### Table of shear modulus, elastic constant C12, elastic constant C44 and elastic constant C11 for crystals of two elements

All values of shear modulus, elastic constant C12, elastic constant C44 and elastic constant C11 in this table come from revPBE calculations performed with GPAW 26.7.0 on 15 crystals of two elements.

```
crystal     structure  shear modulus (GPa)  C12 (GPa)  C44 (GPa)  C11 (GPa)
MgTe         wurtzite                 12.3       25.6      10.87       49.7
PbTe        rock salt                 22.8        5.6      14.01       95.1
Mg2Pt    antifluorite                 24.7       45.9      22.04      104.5
InAs      zinc blende                 25.0       34.5      32.82       67.8
PbSe        rock salt                 26.0       12.2      17.22      105.2
AlSb         wurtzite                 28.3       30.5      23.20       88.8
PbS         rock salt                 28.9       16.5      20.07      114.1
ScBi        rock salt                 29.3       21.4      19.72      124.2
ScSb        rock salt                 34.2       22.9      22.99      143.6
GaAs      zinc blende                 38.5       39.3      48.21       94.5
MgO          wurtzite                 47.3       87.4      56.55      181.7
SiGe         wurtzite                 54.3       37.1      44.01      152.1
ZnO         rock salt                 60.8      131.0      81.26      209.9
TiCo        CsCl type                 67.8      113.0      68.66      246.2
AlN       zinc blende                116.7      144.2     172.43      274.3
```

Moving to entries with a higher elastic constant C44, one usually finds that the elastic constant C12 is higher as well. This does not hold for InAs compared with Mg2Pt. With a higher elastic constant C44, 32.82 GPa versus 22.04 GPa, InAs nonetheless has a lower elastic constant C12, 34.5 GPa versus 45.9 GPa. At the upper end of the range of elastic constant C12 lies AlN with 144.2 GPa, and at the lower end PbTe with 5.6 GPa. The series PbS 16.5 GPa, PbSe 12.2 GPa, PbTe 5.6 GPa shows a steady fall of the elastic constant C12 as one element is exchanged for those below it in its group. On average, crystals that contain lead (3 of them) show an elastic constant C12 of 11.4 GPa, and the others one of 61.1 GPa.